The table gives calculated values for 10 films with (10-10) faces that contain oxygen. It shows the electron affinity, band gap and ionisation energy. We used HSE06@PBE in GPAW 26.7.0 for all of them. Before these calculations, the structures had been relaxed with a different method, r2SCAN.

| crystal | crystal structure | film | electron affinity (eV) | band gap (eV) | ionisation energy (eV) |
|---|---|---|---|---|---|
| HfSiO4(10-10) | P6_3mc | 5.1 Å | 2.55 | 6.34 | 8.886 |
| SiO2(10-10) | R32 | 4.6 Å | 2.77 | 5.68 | 8.450 |
| LaYO3(10-10) | R32 | 3.5 Å | 1.47 | 4.58 | 6.053 |
| MgO(10-10) | wurtzite | 8.6 Å | 2.28 | 4.49 | 6.765 |
| YAuO2(10-10) | P6_3/mmc | 6.1 Å | 2.37 | 3.77 | 6.137 |
| AlInO3(10-10) | P6_3/mmc | 11.4 Å | 3.85 | 2.96 | 6.808 |
| HfGeO4(10-10) | P6_3mc | 5.2 Å | 4.08 | 2.94 | 7.025 |
| ZnO(10-10) | wurtzite | 11.4 Å | 4.67 | 2.57 | 7.236 |
| MgZn2Cd3O6(10-10) | P31m | 15.2 Å | 4.80 | 2.09 | 6.885 |
| KAlMo2O8(10-10) | P-3m1 | 4.9 Å | 5.47 | 2.01 | 7.482 |

There is a trend in the table. Crystals with a larger band gap tend to have a smaller electron affinity. HfSiO4(10-10) and LaYO3(10-10) go against this trend. The band gap of HfSiO4(10-10) is larger (6.34 eV against 4.58 eV). But its electron affinity is larger (2.55 eV against 1.47 eV). The band gap is largest for HfSiO4(10-10), at 6.34 eV. It is smallest for KAlMo2O8(10-10), at 2.01 eV.